Here we look at 16 crystals of space group I4/mmm. Their density of states near the Fermi level and formation energy, as listed below, are results of calculations with r2SCAN, performed in VASP 6.6.1.

```
crystal   DOS within 0.2 eV of the Fermi level (states/eV per atom)  formation energy (eV/atom)
GaRu3                                                           1.1                       0.002
AlAg8                                                           0.3                      -0.016
Ta8Au                                                           0.7                      -0.057
Ag5Au4                                                          0.3                      -0.066
Nb8Au                                                           0.8                      -0.072
Ta8Pd                                                           0.7                      -0.092
HfGe3                                                           0.4                      -0.096
VSi2                                                            0.4                      -0.384
SrZn2Ge2                                                        0.2                      -0.420
LaGe2                                                           0.4                      -0.510
ZrPd7As2                                                        0.4                      -0.576
ScPd7As2                                                        0.4                      -0.616
Nb2S5                                                           0.4                      -0.618
CaNi2As2                                                        0.5                      -0.743
Al2NiPt                                                         0.4                      -0.862
LaPd2Ge2                                                        0.5                      -0.901
```

Knowing the formation energy of a crystal in this table does not allow a reliable guess at its density of states near the Fermi level. The formation energy ranges from -0.901 eV/atom for LaPd2Ge2 to 0.002 eV/atom for GaRu3.